### Worked example: the band gap and effective hole mass of crystals that contain calcium

Here we look at 6 crystals that contain calcium. Their band gap and effective hole mass, as listed below, are results of calculations with PBE, performed in GPAW 26.7.0. We should point out that the mean atomic mass is simply obtained from the formula and was not calculated.

```
crystal,structure,band gap (eV),hole mass (mₑ),mean atomic mass (u)
Sr7CaHf8O24,Pm-3m,3.745,1.29,61.63
Ca5As3H,P6_3/mcm,0.480,0.19,47.35
CaTiO3,Amm2,2.359,1.33,27.19
CaSiGe2S5,Cm,0.513,0.45,41.52
CaAl4PbS8,P422,3.163,1.35,43.69
Ca2Mg4Bi3As,Cm,0.494,0.12,87.92
```

There is a general tendency for the band gap to be larger where the effective hole mass is larger. The trend does not hold for Ca5As3H and Ca2Mg4Bi3As. Although the effective hole mass of Ca5As3H is larger (0.19 mₑ compared with 0.12 mₑ), its band gap of 0.480 eV is smaller than the 0.494 eV of Ca2Mg4Bi3As. Among these crystals, the band gap is largest for Sr7CaHf8O24 and smallest for Ca5As3H, with values of 3.745 eV and 0.480 eV respectively.